## Calculated distance to the site's neighbours, substitution energy and change in volume per atom of tin-doped crystals

This brief records the distance to the site's neighbours, substitution energy and change in volume per atom calculated for 6 tin-doped crystals. All values came from PET-OMAD-S calculations run in UPET 0.3.1.

```json
[
  {"crystal": "CoGe", "crystal structure": "P2_13", "defect": "Sn-doped, cell of 32 atoms", "mean distance to neighbours (Å)": 2.699, "substitution energy (eV)": 0.93, "change in volume (%)": 1.84},
  {"crystal": "ZrTiAs2", "crystal structure": "P-6m2", "defect": "Sn-doped, cell of 32 atoms", "mean distance to neighbours (Å)": 2.863, "substitution energy (eV)": 1.64, "change in volume (%)": 1.26},
  {"crystal": "Al4AsP3", "crystal structure": "Amm2", "defect": "Sn-doped, cell of 32 atoms", "mean distance to neighbours (Å)": 2.531, "substitution energy (eV)": 1.05, "change in volume (%)": 1.19},
  {"crystal": "NbP", "crystal structure": "Imm2", "defect": "Sn-doped, −3% biaxial strain in the (100) plane, cell of 36 atoms", "mean distance to neighbours (Å)": 2.644, "substitution energy (eV)": 3.44, "change in volume (%)": 1.16},
  {"crystal": "BaAlSiH", "crystal structure": "P3m1", "defect": "Sn-doped, +0.5% biaxial strain in the (0001) plane, cell of 36 atoms", "mean distance to neighbours (Å)": 1.968, "substitution energy (eV)": 0.51, "change in volume (%)": 0.58},
  {"crystal": "GaInN2", "crystal structure": "P-4m2", "defect": "Sn-doped, −0.5% biaxial strain in the (001) plane, cell of 32 atoms", "mean distance to neighbours (Å)": 2.078, "substitution energy (eV)": -0.03, "change in volume (%)": -0.13}
]
```

Of all entries, Sn-doped ZrTiAs2 gave the largest distance to the site's neighbours (2.863 Å) and Sn-doped BaAlSiH the smallest (1.968 Å). Crystals with a larger distance to the site's neighbours mostly had a larger change in volume per atom as well. Sn-doped ZrTiAs2 and Sn-doped CoGe went against this tendency. Sn-doped ZrTiAs2 had the larger distance to the site's neighbours (2.863 Å against 2.699 Å), yet its change in volume per atom (1.26 %) was smaller than that of Sn-doped CoGe (1.84 %). The defect energies assumed neutral defects and exchange of atoms with the pure elements.